### Computed volume per atom, density and formation energy of crystals of four elements

I calculated volume per atom, density and formation energy for 10 crystals of four elements with PBEsol, using VASP 6.6.1. The results are collected in the table below. These calculations do not show whether all of these crystals can be made, and some of them exist only on paper.

```
crystal      structure  volume per atom (Å³)  density (g/cm³)  formation energy (eV/atom)
CuPb2BrO2         R-3m                 21.93             7.44                     -0.9078
HfTiW2Mo2         Imm2                 17.21            12.64                     -0.0617
Li4AlAgPt2        R-3m                 13.13             8.74                     -0.4215
Cs2GeSnI6       P4/mmm                 43.43             4.66                     -1.0497
Cu2Ag3PdSn2         Pm                 16.34            10.09                     -0.1027
V4Ni4Si3Ge          Pm                 12.06             6.83                     -0.5839
Cu3Ag3SnBi        Pmm2                 17.09            10.23                      0.1003
CaHfCuO4          I4mm                 11.33             7.25                     -2.5347
Ag2WGeSe6           R3                 22.11             7.10                     -0.1256
TaNbW2Mo2         Amm2                 16.11            14.32                     -0.0759
```

The highest formation energy in the table belongs to Cu3Ag3SnBi (0.1003 eV/atom), the lowest to CaHfCuO4 (-2.5347 eV/atom). As a rule, the density is higher where the formation energy is higher, though not in every case.

V4Ni4Si3Ge and CaHfCuO4 are an exception. V4Ni4Si3Ge has the higher formation energy (-0.5839 eV/atom against -2.5347 eV/atom). Yet its density is lower, at 6.83 g/cm³ against 7.25 g/cm³. Among the entries, 4 crystals contain silver. Their mean formation energy comes to -0.1374 eV/atom, while the remaining crystals give -0.8690 eV/atom.